### Table of minimum optical phonon frequency, maximum zone-centre phonon frequency without LO shift and minimum direct gap for crystals of space group R-3c

Table lists 9 crystals of space group R-3c with minimum optical phonon frequency, maximum zone-centre phonon frequency without LO shift and minimum direct gap, calculated with PBEsol in VASP 6.6.1. Note on mean atomic mass: derived from the formula only.

```
crystal   min. optical phonon at Γ (cm⁻¹)  mean atomic mass (u)  max. phonon at Γ, no LO shift (cm⁻¹)  minimum direct gap (eV)
LuBS3                                17.4                    56                                   833                     2.35
Ga2O3                               150.9                    37                                   670                     2.93
ScInO3                             -157.2                    42                                   642                     1.89
LuBO3                                97.5                    47                                  1230                     5.36
Ca4PdSe6                             24.0                    67                                   236                     0.23
CdSe3C                              -54.4                    72                                   781                     0.57
LuScO3                             -250.3                    54                                   620                     2.95
LuBSe3                               11.2                    85                                   727                     1.87
CaSiO3                              119.9                    23                                  1066                     3.70
```

Range of minimum direct gap: from 0.23 eV for Ca4PdSe6 to 5.36 eV for LuBO3. Crystals with a higher mean atomic mass mostly have a smaller minimum direct gap. LuBO3 and Ga2O3 go against the trend. Mean atomic mass: 47 u and 37 u. Minimum direct gap: 5.36 eV and 2.93 eV, so the minimum direct gap of LuBO3 is larger. The 3 crystals that contain selenium average 0.89 eV in minimum direct gap. The others average 3.20 eV. In the table below, a negative phonon frequency stands for an imaginary one. Where such a value appears, the structure is not stable as given.